Density of states near the Fermi level, surface energy and mean nearest-neighbour distance of films that contain yttrium

Entries: 11 films that contain yttrium. For each, density of states near the Fermi level, surface energy and mean nearest-neighbour distance as calculated with r2SCAN (unnamed code).

```
crystal	crystal structure	film	DOS within 0.2 eV of the Fermi level (states/eV per atom)	surface energy (J/m²)	mean nearest-neighbour distance (Å)
YPb3(111)	Cu3Au type	14.1 Å	0.553	0.418	3.2415
Y2AlSi2(100)	Immm	12.2 Å	0.544	1.486	2.6668
YTaC2(11-20)	R-3m	8.1 Å	0.256	2.611	2.2145
YCu2Si2(100)	I4/mmm	3.9 Å	0.333	1.698	2.4511
YScSb(100)	P4/nmm	6.4 Å	1.269	1.232	3.0572
YIr2Si2(100)	I4/mmm	12.0 Å	0.471	2.247	2.4963
Y2Ni2Ge(100)	Immm	4.1 Å	0.738	1.372	2.4813
YBi(110)	rock salt	8.8 Å	0.143	0.993	3.0886
YP(001)	rock salt	16.8 Å	0.046	0.812	2.8125
YSn3(111)	Cu3Au type	5.4 Å	0.552	0.551	3.2723
Y2BiO2(101)	I4/mmm	3.7 Å	0.340	0.901	2.3428
```

Crystals with a higher surface energy mostly have a smaller mean nearest-neighbour distance. Exception: Y2AlSi2(100) has the higher surface energy (1.486 J/m² vs 0.901 J/m² for Y2BiO2(101)), but its mean nearest-neighbour distance is larger (2.6668 Å vs 2.3428 Å). Of all entries, YSn3(111) has the largest mean nearest-neighbour distance and YTaC2(11-20) the smallest (3.2723 Å and 2.2145 Å).